### Band gap, effective electron mass and effective hole mass computed for crystals that contain yttrium

This table contains calculated values of the band gap, effective electron mass and effective hole mass for 7 crystals that contain yttrium. The calculations were made with PBE in FLEUR MaX-R8.1. Prior to these calculations, the structures had been relaxed with PBEsol.

\begin{tabular}{lrrrr}
\hline
crystal & structure & band gap (eV) & electron mass (mₑ) & hole mass (mₑ) \\
\hline
RbYS2 & R-3m & 2.270 & 0.5 & 0.6 \\
YScAl2N4 & Pmm2 & 0.804 & 0.4 & 0.4 \\
YSc2InN4 & I-4m2 & 0.760 & 0.3 & 0.4 \\
Y5InN6 & C2/m & 0.638 & 0.3 & 0.5 \\
YSc2Al2N5 & Immm & 0.547 & 0.3 & 0.4 \\
YSc2GaN4 & I4/mmm & 0.514 & 0.3 & 0.4 \\
YAlN2 & P4/mmm & 0.498 & 0.1 & 0.2 \\
\hline
\end{tabular}

RbYS2 has the largest band gap of the table, 2.270 eV, and YAlN2 the smallest, 0.498 eV. A tendency is seen for the band gap to be larger in crystals whose effective electron mass is larger.